### Calculated volume per atom and formation energy for crystals of space group R-3m that contain carbon

For 17 crystals of space group R-3m that contain carbon, the volume per atom and formation energy were calculated with PET-MAD-S 1.6 in UPET. The results are listed in the table below. The mean atomic mass is not a calculated result. It follows directly from the chemical formula.

| crystal | volume per atom (Å³) | formation energy (eV/atom) | mean atomic mass (u) |
|---|---|---|---|
| Ta2SiC | 13.7 | -0.51 | 100 |
| La2CF | 19.8 | -1.73 | 77 |
| WMoC2 | 10.4 | 0.17 | 76 |
| Ta3NbC4 | 11.2 | -0.73 | 85 |
| Ta4WC5 | 10.9 | -0.54 | 97 |
| Zr2Hf2CN3 | 12.1 | -1.79 | 74 |
| HgCN2 | 14.0 | 0.41 | 60 |
| Ti2Ta2VC5 | 10.3 | -0.85 | 57 |
| CaC2 | 17.2 | -0.16 | 21 |
| TaNbC2 | 11.2 | -0.72 | 74 |
| HfTiC2 | 11.4 | -1.07 | 63 |
| CdHgC2N4 | 13.6 | 0.17 | 49 |
| ZrNbC2 | 12.0 | -0.89 | 52 |
| Ti4C3N | 10.1 | -1.31 | 30 |
| TiNbC2 | 10.7 | -0.90 | 41 |
| CdCN2 | 13.2 | -0.07 | 38 |
| ZrNb3C4 | 11.7 | -0.79 | 52 |

Here the volume per atom and the formation energy do not vary together in any recognizable way. The volume per atom is largest for La2CF (19.8 Å³) and smallest for Ti4C3N (10.1 Å³).